Listed here are densities of states near the Fermi level for 8 crystals that contain mercury. The values were obtained from calculations with TPSS in VASP. The calculations were performed on structures relaxed in advance with PBE. No calculation is involved in the mean atomic mass, which is fixed by the formula.

\begin{tabular}{lrrr}
\hline
crystal & structure & mean atomic mass (u) & DOS within 0.2 eV of the Fermi level (states/eV per atom) \\
\hline
Mn6Hg2CN & P4/mmm & 75.68 & 0.568 \\
Hg2PBr & P3m1 & 128.01 & 0.275 \\
SrHgN & P4\_2/mmc & 100.74 & 0.308 \\
Hg2Bi & cubic Laves & 203.39 & 0.513 \\
BeHg2 & Amm2 & 136.73 & 0.293 \\
Hg2AsBr & P3m1 & 139.00 & 0.292 \\
Hg2BiBr & P3m1 & 172.52 & 0.395 \\
CrHg2O4 & I4/mmm & 73.88 & 0.306 \\
\hline
\end{tabular}

The mean atomic mass and the density of states near the Fermi level do not appear to be related in any clear way here. At the top of the range in density of states near the Fermi level stands Mn6Hg2CN with 0.568 states/eV per atom. At the bottom stands Hg2PBr with 0.275 states/eV per atom.